Table of volume per atom, Debye temperature and elastic constant C13 for crystals of four elements

This section reports volume per atom, Debye temperature and elastic constant C13 of 8 crystals of four elements, computed with rigid-ion Morse in LAMMPS.

```
crystal	structure	volume per atom (Å³)	elastic Debye temperature (K)	C13 (GPa)
SrCaZr2O6	P4/mmm	14.20	624	67.54
Mg2ZrSiO6	R3	10.53	640	74.27
Sr2ZrSnO6	P4/mmm	13.96	563	79.88
SrCaSn2O6	P4/mmm	13.20	559	84.87
Mg2ZrGeO6	R3	10.88	605	85.33
ZrTiNi2O6	R3	11.05	558	89.21
LiAlSn2O6	R3	10.56	539	94.92
CaMgFe4O8	R3m	10.96	550	123.33
```

There is a tendency for the Debye temperature to be lower in crystals whose elastic constant C13 is higher, with some exceptions. Mg2ZrSiO6 and SrCaZr2O6 do not follow this tendency. Mg2ZrSiO6 has the higher elastic constant C13 (74.27 GPa against 67.54 GPa), but its Debye temperature (640 K) is higher than that of SrCaZr2O6 (624 K). Splitting the table by whether the crystals contain zirconium gives mean elastic constants C13 of 79.25 GPa for those 5 crystals and 101.04 GPa for the others. Of the crystals listed, CaMgFe4O8 has the highest elastic constant C13, at 123.33 GPa, and SrCaZr2O6 the lowest, at 67.54 GPa.